Calculation setup: revTPSS, code VASP. The table gives mean nearest-neighbour distance and formation energy for 10 crystals that contain gold.

```
crystal       structure  mean nearest-neighbour distance (Å)  formation energy (eV/atom)
SrCuAuGe2         I-4m2                                 2.67                     -0.4452
Al2Au      antifluorite                                 2.60                     -0.3432
ZnAu          CsCl type                                 2.70                     -0.2324
Ga2Au      antifluorite                                 2.63                     -0.1895
In2Au      antifluorite                                 2.83                     -0.1795
Au2Bi       cubic Laves                                 2.97                     -0.0746
AuSb2              Pa-3                                 2.76                     -0.0554
Au2Pb       cubic Laves                                 2.98                     -0.0485
MnAu3        Cu3Au type                                 2.86                     -0.0305
Au2P        cubic Laves                                 2.85                      0.6361
```

Sorting by formation energy roughly sorts by mean nearest-neighbour distance as well, with a higher formation energy usually meaning a larger mean nearest-neighbour distance. Compare Au2P with Au2Bi: formation energy 0.6361 eV/atom against -0.0746 eV/atom, so Au2P has the higher formation energy. Its mean nearest-neighbour distance, 2.85 Å, is still smaller than the 2.97 Å of Au2Bi.